# Table of mean nearest-neighbour distance, density of states near the Fermi level and work function for films that contain tantalum

Listed below are the mean nearest-neighbour distance, density of states near the Fermi level and work function of 16 films that contain tantalum, each computed at the PBEsol level with VASP 6.6.1.

```
crystal,crystal structure,film,mean nearest-neighbour distance (Å),DOS within 0.2 eV of the Fermi level (states/eV per atom),work function (eV)
TaB2(11-20),P6/mmm,6.2 Å,1.98,0.21,4.880
TaVO4(100),Cmmm,6.6 Å,1.88,0.32,4.496
TaC(110),zinc blende,8.5 Å,2.03,0.35,4.210
TaInSe2(11-20),P-6m2,10.2 Å,2.63,0.37,4.235
TiTa2W2C5(110),I4/mmm,4.4 Å,2.11,0.43,3.706
TaN(10-10),NiAs type,7.5 Å,2.16,0.47,4.401
Ta2NbN3(10-10),P-62m,9.0 Å,2.03,0.50,4.701
TaW6(001),C2/m,14.0 Å,2.67,0.58,4.151
TaW2(001),–,"14 Å, W at the surface",2.71,0.60,4.882
TaW2Mo(010),–,"9 Å, Ta at the surface",2.68,0.70,4.858
TaW2Mo3(010),Cmm2,9.0 Å,2.68,0.82,4.785
TaW(010),Cmmm,6.9 Å,2.73,0.86,4.899
TaWSi(010),–,"9 Å, Ta at the surface",2.53,0.88,4.104
Ta3Al2Co(110),–,"12 Å, Co at the surface",2.63,1.06,4.168
TaNb2Ru9(0001),P-3m1,20.0 Å,2.67,1.08,4.793
ScTaAl2(100),Pmn2_1,3.8 Å,2.66,1.14,3.880
```

- Of the crystals in the table, ScTaAl2(100) had the highest density of states near the Fermi level (1.14 states/eV per atom) and TaB2(11-20) the lowest density of states near the Fermi level (0.21 states/eV per atom).
- The density of states near the Fermi level tended to be higher where the mean nearest-neighbour distance was larger, with some exceptions.
- For TaW2(001) and Ta3Al2Co(110), the relation was reversed: TaW2(001) had the larger mean nearest-neighbour distance (2.71 Å, compared with 2.63 Å), yet its density of states near the Fermi level (0.60 states/eV per atom) was lower than that of Ta3Al2Co(110) (1.06 states/eV per atom).
- For TaW6(001) and ScTaAl2(100), the mean nearest-neighbour distance was almost equal, 2.67 Å versus 2.66 Å, while the density of states near the Fermi level was 0.58 states/eV per atom for TaW6(001) and 1.14 states/eV per atom for ScTaAl2(100).